Computed mean nearest-neighbour distance and work function for a set of films that contain magnesium

Listed: mean nearest-neighbour distance and work function of 8 films that contain magnesium. All values were calculated with PBE in the unnamed plane-wave code.

```
crystal,crystal structure,film,mean nearest-neighbour distance (Å),work function (eV)
Mg3Zn4Cu2O9(010),–,"15 Å, Cu at the surface",1.95,5.69
MgHgS2(110),P4/mmm,16.3 Å,2.65,4.82
MgZnO2(100),Cmmm,7.9 Å,1.91,5.91
MgIn3Ag2(10-10),–,"10 Å, Ag at the surface",2.85,3.93
Mg2Ti2InTlAg2(110),–,"10 Å, In at the surface",2.86,4.09
Li2MgZnAg4(10-10),R-3m,6.6 Å,2.68,3.59
MgZnPd2(101),–,"9 Å, Mg at the surface",2.63,4.11
Mg2Sn2As3(11-20),R3m,4.1 Å,2.72,4.69
```

A tendency is seen for the work function to be smaller in crystals whose mean nearest-neighbour distance is larger. An exception is Mg2Ti2InTlAg2(110): its mean nearest-neighbour distance is larger than that of Li2MgZnAg4(10-10) (2.86 Å against 2.68 Å), yet its work function is larger (4.09 eV against 3.59 eV).